### Crystals that contain indium: density, band gap and mean nearest-neighbour distance

Calculated density, band gap and mean nearest-neighbour distance (method r2SCAN+D3(BJ)-ATM, code unnamed) are tabulated for 11 crystals that contain indium. The mean atomic mass is not a result of the calculations. It follows from the formula.

\begin{tabular}{lrrrr}
\hline
crystal & density (g/cm³) & band gap (eV) & mean atomic mass (u) & mean nearest-neighbour distance (Å) \\
\hline
GaInTe3 (Cmc2\_1) & 5.8 & 0.8 & 113.47 & 2.676 \\
In3Sb2As (Imm2) & 5.7 & 0.0 & 110.48 & 2.703 \\
In8Ge2Sb4SeS (Amm2) & 5.5 & 0.0 & 103.87 & 2.680 \\
LiIn3 (Cu3Au type) & 6.5 & 0.0 & 87.85 & 3.165 \\
In2Ag2SeS3 (C2) & 5.1 & 0.7 & 77.57 & 2.503 \\
GaIn5N6 (P31m) & 6.9 & 0.3 & 60.66 & 2.066 \\
Al2GaIn2P5 (R3m) & 3.8 & 1.5 & 50.82 & 2.391 \\
Ga3InN4 (Pm) & 6.4 & 1.4 & 47.50 & 1.959 \\
YGa6InN8 (C2/m) & 7.2 & 0.2 & 45.88 & 2.067 \\
ScAlIn2N4 (Pmm2) & 6.6 & 1.6 & 44.70 & 2.166 \\
Al2GaInN4 (I-4) & 5.2 & 2.6 & 36.82 & 1.928 \\
\hline
\end{tabular}

LiIn3 has the largest mean nearest-neighbour distance in the table (3.165 Å), and Al2GaInN4 has the smallest mean nearest-neighbour distance (1.928 Å). Across the table, mean atomic mass and mean nearest-neighbour distance largely rise together. Compare GaInTe3 and LiIn3: mean atomic mass 113.47 u and 87.85 u, mean nearest-neighbour distance 2.676 Å and 3.165 Å. Despite the higher mean atomic mass, GaInTe3 has the smaller mean nearest-neighbour distance.